Calculated volume per atom, formation energy and density of crystals of space group I-4m2

Here we collect the volume per atom, formation energy and density of 13 crystals of space group I-4m2. The values come from calculations with MACE-MPA-0+D3(BJ), run in MACE 0.3.16. The mean atomic mass comes from the chemical formula, not from the calculations.

| crystal | mean atomic mass (u) | volume per atom (Å³) | formation energy (eV/atom) | density (g/cm³) |
|---|---|---|---|---|
| ZrHfTi2O8 | 41 | 12.36 | -3.348 | 5.5 |
| Zr2TiSiO8 | 32 | 11.89 | -3.318 | 4.5 |
| Zr2SiPbO8 | 45 | 12.74 | -2.661 | 5.9 |
| NbSi2BiO8 | 41 | 11.80 | -2.494 | 5.7 |
| YSc2AlN4 | 33 | 11.44 | -1.666 | 4.8 |
| BaCu4PbO4 | 66 | 15.67 | -1.061 | 7.0 |
| Sc3Ga5N8 | 37 | 12.43 | -0.963 | 5.0 |
| Sn2CO2 | 56 | 14.84 | -0.598 | 6.3 |
| Al4GaP5 | 33 | 20.17 | -0.549 | 2.7 |
| CdHg4S5 | 108 | 25.94 | -0.299 | 6.9 |
| CdHg4Se5 | 131 | 29.58 | -0.268 | 7.4 |
| RbGaH4 | 27 | 16.58 | -0.265 | 2.7 |
| CdHg4Te5 | 155 | 35.32 | -0.147 | 7.3 |

- Of all crystals here, CdHg4Te5 has the largest volume per atom, with 35.32 Å³. At the other end is YSc2AlN4, with 11.44 Å³.
- In most cases, a larger volume per atom comes with a higher formation energy.
- An exception is ZrHfTi2O8. Its volume per atom of 12.36 Å³ is larger than the 11.44 Å³ of YSc2AlN4. Its formation energy of -3.348 eV/atom is lower than the -1.666 eV/atom of YSc2AlN4.
- ZrHfTi2O8 and Sc3Ga5N8 have nearly the same volume per atom, 12.36 Å³ and 12.43 Å³. Their formation energy differs clearly: -3.348 eV/atom against -0.963 eV/atom.
- The series CdHg4S5 25.94 Å³, CdHg4Se5 29.58 Å³, CdHg4Te5 35.32 Å³ changes one element down a group. Its volume per atom goes up at each step.
- We can split the table in two. The 3 crystals that contain cadmium average 30.28 Å³ in volume per atom. The others average 13.99 Å³.